Crystals that contain phosphorus: calculated density, volume per atom and width of the top valence band

We report the density, volume per atom and width of the top valence band of 18 crystals that contain phosphorus, calculated at the PBEsol level with the unnamed plane-wave code.

```
crystal                density (g/cm³)  volume per atom (Å³)  top valence band width (eV)
RuP2 (Pnnm)                        6.3                  14.3                          1.3
FeP2 (Pnnm)                        5.3                  12.3                          0.8
CoP2 (P2_1/c)                      5.3                  12.6                          0.9
CaCd2P2 (P-3m1)                    5.0                  21.6                          2.1
InP (zinc blende)                  4.8                  25.4                          2.9
InP (wurtzite)                     4.8                  25.4                          2.4
ZnSnP2 (chalcopyrite)              4.6                  22.3                          1.5
ZnGeP2 (chalcopyrite)              4.2                  19.7                          1.5
GaP (zinc blende)                  4.2                  20.1                          3.5
Rb2PdP2 (Cmcm)                     4.0                  28.0                          0.6
CdSiP2 (chalcopyrite)              4.0                  20.9                          0.9
InP (Pm-3n)                        3.8                  31.6                          1.4
ZnSiP2 (chalcopyrite)              3.5                  18.7                          1.3
BP (zinc blende)                   3.0                  11.5                          5.6
BP (P4_2/mnm)                      2.8                  12.2                          3.7
B6P (R-3m)                         2.6                   8.7                          0.9
AlP (zinc blende)                  2.4                  20.5                          2.8
AlPO4 (I-4)                        2.2                  15.7                          0.3
```

The width of the top valence band is largest for BP (zinc blende), at 5.6 eV, and smallest for AlPO4, at 0.3 eV. For the crystals listed, knowledge of the density gives little indication of the width of the top valence band. Averaged over the 3 crystals that contain boron, the width of the top valence band is 3.4 eV. For the other crystals the mean is 1.6 eV.